The following table summarises the net spin moment per atom, density of states near the Fermi level and Fermi velocity of 9 crystals that contain cobalt, each calculated with r2SCAN as implemented in the unnamed code. Before these calculations, the structures were relaxed with a different method, PBEsol.

| crystal | net moment per atom (μB) | DOS within 0.2 eV of the Fermi level (states/eV per atom) | mean Fermi velocity (×10⁵ m/s) |
|---|---|---|---|
| AlCoNiCu (I-4m2) | 0.45 | 0.792 | 3.78 |
| CoCuAg (P3m1) | 0.61 | 0.590 | 4.94 |
| CoCuPt2 (Pmmm) | 0.67 | 0.578 | 5.07 |
| CoW (R-3m) | 0.73 | 0.867 | 4.60 |
| CoAg (WC type) | 0.88 | 0.472 | 5.73 |
| CoPt (CsCl type) | 1.22 | 0.789 | 4.64 |
| FeCoPt2 (P4/mmm) | 1.46 | 0.627 | 4.71 |
| FeCoNiPt (Pmmm) | 1.48 | 0.477 | 4.85 |
| FeCo (Imma) | 2.31 | 0.467 | 5.36 |

The highest density of states near the Fermi level in the table belongs to CoW, with 0.867 states/eV per atom, and the lowest density of states near the Fermi level to FeCo, with 0.467 states/eV per atom. Looking down the table, one sees that the Fermi velocity mostly runs opposite to the density of states near the Fermi level: crystals with a higher density of states near the Fermi level usually have a lower Fermi velocity. A comparison of CoCuAg with FeCoNiPt runs against this tendency: CoCuAg has a higher density of states near the Fermi level (0.590 states/eV per atom against 0.477 states/eV per atom), and yet its Fermi velocity, 4.94 ×10⁵ m/s, is higher than the 4.85 ×10⁵ m/s of FeCoNiPt. AlCoNiCu and CoPt have nearly the same density of states near the Fermi level (0.792 states/eV per atom and 0.789 states/eV per atom), but their Fermi velocity differs clearly: 3.78 ×10⁵ m/s for AlCoNiCu and 4.64 ×10⁵ m/s for CoPt. The mean density of states near the Fermi level is 0.524 states/eV per atom for the 3 crystals that contain iron and 0.681 states/eV per atom for all other entries.